### Calculated values of defect formation energy, maximum shift of a host atom and outward shift of the neighbours for point defects in crystals that contain germanium

Calculations with PET-OMAD-S in UPET were carried out for 16 point defects in crystals that contain germanium. The resulting defect formation energy, maximum shift of a host atom and outward shift of the neighbours are summarized in the table.

```
crystal      crystal structure                                                                                defect  defect formation energy (eV)  max. shift of a host atom (Å)  mean outward shift of neighbours (Å)
Si9Ge                      R3m                                            Si vacancy (site 6 of 9), cell of 39 atoms                           3.0                           1.12                                -0.481
Si3Ge2Sn2C3                R3m                                            Ge vacancy (3-fold site), cell of 29 atoms                           0.9                           0.56                                -0.534
Ta6GeSn                   Pm-3                                                   Ta-on-Sn antisite, cell of 32 atoms                           0.1                           0.03                                -0.029
Ge3Sn                   P6_3mc                           Sn-on-Ge antisite (next to 1 Ge and 3 Sn), cell of 32 atoms                           0.2                           0.15                                 0.121
Ru4Si3Ge                    R3                                                   Ge-on-Si antisite, cell of 32 atoms                           0.8                           0.06                                 0.021
Ge7C                     P-43m                                                           C vacancy, cell of 31 atoms                          -0.2                           0.12                                -0.121
Ge2TeS                     R3m                                     Te-on-Ge antisite (6-fold site), cell of 28 atoms                           1.0                           0.20                                 0.139
Ta5Ge3                  I4/mcm                                           Ta vacancy (11-fold site), cell of 31 atoms                           2.2                           0.22                                -0.041
Si2Ge                       Cm                                     Ge-on-Si antisite (site 2 of 8), cell of 24 atoms                           0.0                           0.04                                 0.030
W3Si4Ge2                  Fmm2                                   W vacancy (next to 4 Ge and 6 Si), cell of 26 atoms                           2.7                           0.13                                -0.019
Ge5Sn3                   P-43m                           Sn-on-Ge antisite (next to 1 Ge and 3 Sn), cell of 32 atoms                           0.0                           0.13                                 0.131
Si5Ge3                      Cm                                     Ge-on-Si antisite (site 1 of 5), cell of 32 atoms                           0.0                           0.04                                 0.037
SiGe2Sn                    R3m                                  Ge vacancy (next to 3 Si and 1 Sn), cell of 27 atoms                           1.3                           2.12                                -0.510
PdPtSiGe                Pmc2_1                                                          Pd vacancy, cell of 31 atoms                           2.0                           0.31                                -0.079
Si3Ge5                    Pmm2  Ge vacancy (site 2 of 4), +0.75% biaxial strain in the (100) plane, cell of 31 atoms                           2.4                           0.48                                -0.388
Al2Ga2PdGe                 R3m                                    Ga-on-Al antisite (10-fold site), cell of 24 atoms                           0.2                           0.04                                 0.007
```

The largest maximum shift of a host atom in the table is found for the Ge vacancy in SiGe2Sn (2.12 Å), and the smallest maximum shift of a host atom for the Ta-on-Sn antisite in Ta6GeSn (0.03 Å). A broad positive relation between defect formation energy and maximum shift of a host atom is seen: the crystals with a higher defect formation energy mostly show a larger maximum shift of a host atom. Counter to the trend, the W vacancy in W3Si4Ge2 shows a maximum shift of a host atom of 0.13 Å, which is smaller than the 0.56 Å found for the Ge vacancy in Si3Ge2Sn2C3, even though the W vacancy in W3Si4Ge2 has the higher defect formation energy (2.7 eV against 0.9 eV). Neutral defects are assumed throughout, and atoms added or removed are taken from or given to the pure elements.